## Calculated band gap, volume per atom and density of crystals of space group C2/m that contain selenium

The table below holds the band gap, volume per atom and density for 7 crystals of space group C2/m that contain selenium. All values are computed with PBEsol in GPAW.

| crystal | band gap (eV) | volume per atom (Å³) | density (g/cm³) |
|---|---|---|---|
| Ge4SnSe4S | 0.000 | 21.911 | 5.7 |
| Ge5TeSe4 | 0.000 | 22.232 | 6.0 |
| Ge4Te3Se | 0.210 | 24.513 | 6.4 |
| GeSe4C | 0.322 | 26.066 | 4.3 |
| Sn4Te3Se | 0.000 | 29.636 | 6.6 |
| Pb4Te3Se | 0.482 | 31.892 | 8.4 |
| Cs2SiSe4 | 1.881 | 34.688 | 4.2 |

On the whole, a larger volume per atom goes with a larger band gap in this table. Compare Sn4Te3Se with Ge4Te3Se. With 29.636 Å³ against 24.513 Å³, Sn4Te3Se has a larger volume per atom, yet its band gap of 0.000 eV is smaller than the 0.210 eV of Ge4Te3Se. Averaged over the 4 crystals that contain germanium, the band gap is 0.133 eV. For the rest it is 0.788 eV. The band gap goes up and down along Ge4Te3Se 0.210 eV, Sn4Te3Se 0.000 eV, Pb4Te3Se 0.482 eV, although only one element changes, down a group.

Keep in mind that PBEsol band gaps tend to be smaller than the measured gaps.